This table collects calculated mean nearest-neighbour distance and density for 8 crystals of two elements. The method throughout is LDA, and the program is CP2K. Unlike the other columns, the mean atomic mass was not calculated but simply taken from the formula.

```
crystal           mean nearest-neighbour distance (Å)  mean atomic mass (u)  density (g/cm³)
LaHg2 (P6/mmm)                                   3.03                 180.0           12.116
LaIn (CsCl type)                                 3.35                 126.9            7.263
InMo (CsCl type)                                 2.82                 105.4           10.183
AlI (C2/m)                                       2.73                  76.9            4.261
MnAs (rock salt)                                 2.51                  64.9            6.795
SnS2 (Pa-3)                                      2.56                  60.9            4.972
AlCu (P2/m)                                      2.51                  45.3            5.885
TiSi2 (Immm)                                     2.61                  34.7            4.250
```

The mean nearest-neighbour distance and the mean atomic mass tend to go together here. Where the mean nearest-neighbour distance is larger, the mean atomic mass is mostly higher as well. Compare TiSi2 with MnAs: the mean nearest-neighbour distance of TiSi2 is larger (2.61 Å against 2.51 Å), while its mean atomic mass is lower (34.7 u against 64.9 u). This runs against the tendency.